### Crystals that contain antimony: mean nearest-neighbour distance and density

For 12 crystals that contain antimony, the mean nearest-neighbour distance and density were computed at the PBEsol level in GPAW and are listed here. The mean atomic mass was not a result of the calculations. It follows from the formula.

| crystal | structure | mean nearest-neighbour distance (Å) | density (g/cm³) | mean atomic mass (u) |
|---|---|---|---|---|
| Si3Sb4O12 | I-43d | 1.728 | 4.7 | 40.2 |
| SiGeSb2O | Cc | 2.084 | 5.0 | 72.0 |
| Cs2CuSbF6 | P4/mmm | 2.328 | 4.9 | 56.5 |
| Mg2Ge2SbAs2P | C2 | 2.448 | 4.1 | 62.1 |
| Ga5SbAs4 | Imm2 | 2.479 | 5.3 | 77.0 |
| Al3GaIn2Sb2As4 | C2 | 2.540 | 4.8 | 77.0 |
| Bi2Sb2P3Br3 | Cm | 2.596 | 5.7 | 99.4 |
| VRh6Sb | P4/mmm | 2.654 | 11.6 | 98.8 |
| TiCdSb2 | R3m | 2.742 | 6.6 | 100.9 |
| BiSbTe | P3m1 | 3.029 | 7.9 | 152.8 |
| Rb2AuSbI6 | P4/mmm | 3.123 | 5.1 | 125.1 |
| La5Sb3 | P6_3/mcm | 3.215 | 7.0 | 132.5 |

The density was highest for VRh6Sb (11.6 g/cm³) and lowest for Mg2Ge2SbAs2P (4.1 g/cm³). As a tendency, a higher mean atomic mass went with a higher density in this table. An exception to this was found in Rb2AuSbI6 compared with VRh6Sb: 125.1 u against 98.8 u for the mean atomic mass, which is higher for Rb2AuSbI6, but 5.1 g/cm³ against 11.6 g/cm³ for the density, which is lower for Rb2AuSbI6. Although the atoms of Rb2AuSbI6 were heavier, it was the less dense of the two, because they took up more room: 41.024 Å³ per atom against 14.176 Å³ for VRh6Sb. Bi2Sb2P3Br3 and VRh6Sb were close in mean atomic mass, at 99.4 u and 98.8 u, yet far apart in density, at 5.7 g/cm³ and 11.6 g/cm³.